# Calculated band gap, ionisation energy and electron affinity for films that contain tellurium

For 18 films that contain tellurium I calculated the band gap, ionisation energy and electron affinity with LDA, using SIESTA, and collected the results in the table below. Before these calculations, the structures had been relaxed with a different method, r2SCAN.

```
crystal,crystal structure,film,band gap (eV),ionisation energy (eV),electron affinity (eV)
MgCd4Te4S(010),Cm,4.6 Å,2.330,5.9,3.5
ZnCdTe2(11-20),P3m1,6.6 Å,2.031,5.7,3.6
MgZn2Cd2Te5(11-20),R3m,4.5 Å,2.462,5.7,3.2
Mg2Zn2CdTe5(010),Imm2,8.9 Å,1.966,5.6,3.7
Zn2HgTe3(11-20),P3m1,4.4 Å,2.149,5.6,3.4
ZnCd4Te4Se(11-20),R3m,6.7 Å,1.546,5.6,4.0
MgZnCd3Te5(11-20),R3m,6.8 Å,1.767,5.5,3.7
Pb4TeSeS2(100),C2/m,14.0 Å,1.188,5.5,4.3
MgHgTe2(11-20),R3m,6.9 Å,1.501,5.4,3.9
CdHg2Te3(11-20),P3m1,6.9 Å,1.150,5.2,4.1
Ge4SnTe4Se(11-20),R3m,6.3 Å,0.743,5.2,4.5
MgTe(001),rock salt,14.9 Å,0.331,5.1,4.8
Pb2TeS(11-20),R-3m,4.4 Å,1.410,4.9,3.5
Pb2TeSe(110),P4mm,6.3 Å,1.039,4.8,3.8
GeSnSb2Te5(010),Cm,6.2 Å,0.854,4.8,3.9
Sc2GeTe3Se(010),Imm2,14.5 Å,0.329,4.8,4.4
SnPb4TeS4(11-20),R3m,4.2 Å,1.303,4.7,3.4
TlAgTe(010),Pnma,7.3 Å,0.624,4.6,4.0
```

On the whole, band gap and ionisation energy rise together here. Where the band gap is larger, the ionisation energy is usually higher as well. Compare SnPb4TeS4(11-20) with Ge4SnTe4Se(11-20). Although SnPb4TeS4(11-20) has the larger band gap, 1.303 eV against 0.743 eV, its ionisation energy of 4.7 eV is lower than that of Ge4SnTe4Se(11-20), 5.2 eV. Among the 7 crystals that contain cadmium, the mean ionisation energy is 5.6 eV. The remaining crystals give 5.0 eV. Of all the entries, TlAgTe(010) has the lowest ionisation energy (4.6 eV), while MgCd4Te4S(010) has the highest (5.9 eV).